## Calculated density and lattice parameter a of crystals with the zinc-blende structure

For 13 crystals with the zinc-blende structure, the density and lattice parameter a listed here come from calculations with B3LYP, carried out in VASP 6.6.1. The mean atomic mass does not come from the calculations at all but simply from the composition in the formula.

```
crystal  density (g/cm³)  a (Å)  mean atomic mass (u)
SiO                 2.32  5.014                 22.04
BeS                 2.33  4.893                 20.54
GaF                 3.13  5.732                 44.36
ZnS                 3.89  5.498                 48.72
SnSe                4.09  6.846                 98.84
InP                 4.51  5.986                 72.90
BeTe                4.86  5.714                 68.31
ZnSe                4.94  5.791                 72.18
BAs                 5.07  4.826                 42.87
CdSe                5.21  6.251                 95.69
GaSb                5.25  6.234                 95.74
CdTe                5.34  6.684                120.00
AuW                12.61  5.854                190.41
```

In most cases, the crystals with the higher density are also the ones with the higher mean atomic mass. BAs and SnSe go against the tendency: BAs has the higher density of the two (5.07 g/cm³ against 4.09 g/cm³), while its mean atomic mass is lower (42.87 u against 98.84 u).

The atoms of SnSe are heavier than those of BAs, yet SnSe comes out less dense. This is entirely down to the room they occupy, a volume per atom of 40.11 Å³ as opposed to 14.05 Å³ for BAs. The density spans a range from 2.32 g/cm³ for SiO up to 12.61 g/cm³ for AuW.